Here are 8 crystals that contain oxygen with their band gap and effective hole mass. The values come from r2SCAN calculations run in the unnamed plane-wave code. These runs start from structures that LDA had already relaxed. Mean atomic mass comes from the formula alone, not from the calculations.

```
crystal    structure  band gap (eV)  mean atomic mass (u)  hole mass (mₑ)
ZrHfO4         P-4m2          4.820                    56           1.161
LaLuNb2O8         C2          4.014                    52           1.804
Zr3HfO8        P-4m2          4.691                    48           1.179
NbSbO4          Cmmm          0.378                    46           0.830
LaYNb2O8          C2          4.039                    45           1.867
LaScNb2O8         C2          3.755                    41           1.946
LaNb2AlO8         C2          3.603                    40           1.573
NbAsO4          Cmmm          0.295                    39           1.194
```

There is a rough trend. A larger band gap usually comes with a higher mean atomic mass. Compare LaScNb2O8 and NbSbO4: LaScNb2O8 has a band gap of 3.755 eV and NbSbO4 one of 0.378 eV, so LaScNb2O8 has the larger band gap. Its mean atomic mass is lower, though: 41 u for LaScNb2O8, 46 u for NbSbO4. The band gap runs from 0.295 eV for NbAsO4 up to 4.820 eV for ZrHfO4.